The volume per atom and effective hole mass of crystals of space group R-3m

Below are calculated values of the volume per atom and effective hole mass for 9 crystals of space group R-3m. The method is PBEsol, and the program is VASP.

```
crystal,volume per atom (Å³),hole mass (mₑ)
Sc4CuAg3O8,13.343,0.8
Rb2KAu3Sb2,31.613,0.5
MgO,9.405,1.5
KNa4LiSb2,29.640,0.4
Zr5HfN8,13.320,0.6
Ba2SrZr2Nb2O12,14.241,1.3
Zr2Hf3O10,10.662,0.7
GeSn5N8,12.684,0.8
Sr2SO,21.410,0.6
```

Most crystals with a larger effective hole mass have a smaller volume per atom. The rule is not strict. The tendency fails for Ba2SrZr2Nb2O12 and Zr2Hf3O10. Of the two, Ba2SrZr2Nb2O12 has the larger effective hole mass, with 1.3 mₑ against 0.7 mₑ. But the volume per atom of Ba2SrZr2Nb2O12 is larger: 14.241 Å³ against 10.662 Å³. The mean volume per atom is 13.812 Å³ for the 5 crystals that contain oxygen. It is 21.814 Å³ for the remaining crystals. At the top of the range in volume per atom stands Rb2KAu3Sb2, with 31.613 Å³. At the bottom stands MgO, with 9.405 Å³. Not every crystal here has been made. Calculations of this kind cannot tell whether it can be. Some are known only on paper.